The table lists the elastic constants C33 of 13 crystals of space group P4/nmm, calculated with MACE-MPA-0 in MACE 0.3.16. Unlike the other columns, the mean atomic mass requires no calculation beyond the formula.

```
crystal   C33 (GPa)  mean atomic mass (u)
ZrSiS        254.23                  50.5
ZrSiSe       106.54                  66.1
TaSiP        301.14                  80.0
CaGeBP        89.72                  38.6
ZrNbCN       472.91                  52.5
Zn3SiO5      234.25                  33.8
CaHf2Pb2     108.92                 162.3
NbPO5        104.33                  29.1
CoAg         127.14                  83.4
ZrSiO        429.33                  45.1
Ta2Ni3       325.75                 107.6
GdSeS        142.39                  89.4
CdCoAs       136.94                  82.1
```

We find no clear link between the mean atomic mass and the elastic constant C33 in this set. The elastic constant C33 ranges from 89.72 GPa for CaGeBP to 472.91 GPa for ZrNbCN. With only one element exchanged down its group, the elastic constant C33 drops step by step: ZrSiO 429.33 GPa, ZrSiS 254.23 GPa, ZrSiSe 106.54 GPa. Averaged over the 4 crystals that contain zirconium, the elastic constant C33 is 315.75 GPa, compared with 174.51 GPa for the rest.